Listed below are the calculated outward shift of the neighbours, maximum shift of a host atom and defect formation energy of 12 point defects in crystals that contain ruthenium. The calculations were done with PET-OMAD-S in UPET.

| crystal | crystal structure | defect | mean outward shift of neighbours (Å) | max. shift of a host atom (Å) | defect formation energy (eV) |
|---|---|---|---|---|---|
| La7PdRuTe2 | Cm | La vacancy (site 7 of 7), cell of 32 atoms | 0.3 | 1.18 | 1.459 |
| RuBiO3 | R3c | Ru vacancy, cell of 29 atoms | 0.1 | 0.76 | -0.699 |
| Al6NiRh2Ru3 | Immm | Al-on-Ru antisite (8-fold site), cell of 24 atoms | 0.1 | 0.11 | 1.177 |
| Al4RhRu3 | Im-3m | Al-on-Rh antisite, cell of 32 atoms | 0.1 | 0.10 | 1.311 |
| TiRu | CsCl type | Ti vacancy, cell of 31 atoms | 0.0 | 0.08 | 3.516 |
| RuW | WC type | W-on-Ru antisite, cell of 36 atoms | 0.0 | 0.04 | 0.575 |
| Ru3Re | P6_3/mmc | Re vacancy, cell of 23 atoms | 0.0 | 0.03 | 3.609 |
| Al2CuRu | Amm2 | Ru vacancy (next to 8 Al, 1 Cu and 5 Ru), cell of 23 atoms | 0.0 | 0.07 | 1.864 |
| SrHfRu2Si2 | P4mm | Hf vacancy, cell of 23 atoms | 0.0 | 0.09 | 1.621 |
| TiTaRu2 | P4/mmm | Ti-on-Ta antisite, cell of 32 atoms | 0.0 | 0.02 | -0.875 |
| NbRu6Mo | P4/mmm | Mo vacancy, +2% biaxial strain in the (001) plane, cell of 31 atoms | 0.0 | 0.09 | 4.023 |
| NiRu | R-3m | Ru vacancy, cell of 31 atoms | 0.0 | 0.06 | 1.679 |

Among the crystals in the table, the La vacancy in La7PdRuTe2 has the largest maximum shift of a host atom (1.18 Å) and the Ti-on-Ta antisite in TiTaRu2 has the smallest maximum shift of a host atom (0.02 Å). In most cases, a larger maximum shift of a host atom goes together with a larger outward shift of the neighbours.